Defect formation energy and gap between filled and empty levels across point defects in crystals that contain tellurium

Below are calculated values of the defect formation energy and gap between filled and empty levels for 11 point defects in crystals that contain tellurium. The method throughout was PBE+D3(BJ), run in SIESTA 5.4.2.

| crystal | crystal structure | defect | defect formation energy (eV) | gap between filled and empty levels (eV) |
|---|---|---|---|---|
| GaIn3Te2Se2 | P3m1 | Se-on-Te antisite (next to 3 In), cell of 32 atoms | -0.58 | 0.099 |
| Bi4Te3S3 | P2/m | S-on-Te antisite (3-fold site), cell of 30 atoms | -0.34 | 0.332 |
| BiSbTe3 | – | Bi-on-Sb antisite, sheet, cell of 20 atoms | -0.26 | 1.024 |
| Ga3InTe2Se2 | P3m1 | In-on-Ga antisite (next to 1 Ga and 3 Te), cell of 32 atoms | 0.35 | 0.095 |
| Sb2TeSe2 | R-3m | Te-on-Sb antisite, +1% biaxial strain in the (0001) plane, cell of 35 atoms | 1.12 | 0.000 |
| Sb4Te5S | P1 | Sb vacancy (site 1 of 4), cell of 29 atoms | 1.49 | 0.000 |
| Ga8Te3Se3S2 | P3m1 | Ga vacancy (site 2 of 8), cell of 47 atoms | 1.57 | 0.000 |
| BiSb3Te6 | R3m | Te vacancy (site 1 of 6), cell of 29 atoms | 1.58 | 0.092 |
| Ga4Te3S | P3m1 | Ga vacancy (site 1 of 4), −2% biaxial strain in the (0001) plane, cell of 31 atoms | 1.66 | 0.000 |
| Ga2TeS2 | I4_1md | Ga interstitial, cell of 31 atoms | 1.83 | 0.000 |
| Sb6Te8S | C2/m | Te interstitial, cell of 31 atoms | 2.67 | 0.000 |

The highest defect formation energy in the table belongs to the Te interstitial in Sb6Te8S (2.67 eV), and the lowest to the Se-on-Te antisite in GaIn3Te2Se2 (-0.58 eV). On the whole, crystals with a higher defect formation energy have a smaller gap between filled and empty levels. The tendency is not without exceptions.

The Te vacancy in BiSb3Te6 goes against this: its defect formation energy is higher than that of the Te-on-Sb antisite in Sb2TeSe2 (1.58 eV against 1.12 eV), yet its gap between filled and empty levels is larger (0.092 eV against 0.000 eV). The Bi-on-Sb antisite in BiSbTe3 and the Se-on-Te antisite in GaIn3Te2Se2 are a further exception: the Bi-on-Sb antisite in BiSbTe3 has the higher defect formation energy (-0.26 eV against -0.58 eV), yet its gap between filled and empty levels is larger, at 1.024 eV against 0.099 eV. Averaged over the 6 crystals that contain sulfur, the defect formation energy is 1.48 eV. For the remainder the average is 0.44 eV.

Neutral defects throughout. The energies assume atoms are exchanged with the pure elements.